## Computed formation energy and mean nearest-neighbour distance of selected crystals of four elements

This table collects calculated formation energy and mean nearest-neighbour distance for 17 crystals of four elements. The calculations were carried out in VASP 6.6.1 with rev-vdW-DF2.

```
crystal      structure  formation energy (eV/atom)  mean nearest-neighbour distance (Å)
InB3P2N2         P-6m2                       0.544                                 1.86
Si5Ge3Sn3C5       P3m1                       0.396                                 2.09
SnPbAsP            R3m                       0.123                                 2.65
SiGe3P4Br4          C2                      -0.025                                 2.27
Sb3AsSeS2           Cm                      -0.062                                 2.44
CdGeSb2Te5        P3m1                      -0.156                                 3.02
Mo4Te6SeS         P3m1                      -0.371                                 2.65
GeSnSeS             Pm                      -0.416                                 2.55
MnNi2SnS6           Cm                      -0.435                                 2.21
Mo4Te5SeS2        P3m1                      -0.453                                 2.60
PtSn3SeS7         P3m1                      -0.467                                 2.56
TiPtTe2Se2          Pm                      -0.605                                 2.59
TaReTeS3          P3m1                      -0.667                                 2.49
ZrPtSe3S            Pm                      -0.872                                 2.52
LiAuWCl6            R3                      -0.919                                 2.40
Hf2TiSe3S3          Cm                      -1.457                                 2.53
Cr2SiPbO6         P4mm                      -1.622                                 1.90
```

For these crystals, the mean nearest-neighbour distance and the formation energy seem to vary independently of each other. PtSn3SeS7 and Hf2TiSe3S3 have almost the same mean nearest-neighbour distance (2.56 Å and 2.53 Å), but their formation energy differs clearly, at -0.467 eV/atom and -1.457 eV/atom.

For the 3 crystals that contain phosphorus, the average formation energy comes to 0.214 eV/atom, against -0.579 eV/atom for the remaining crystals. InB3P2N2 comes out with the highest formation energy in the table, 0.544 eV/atom, whilst Cr2SiPbO6 has the lowest formation energy, -1.622 eV/atom.

These results do not show whether all of the crystals can be made in practice, and some of them have only been proposed on paper.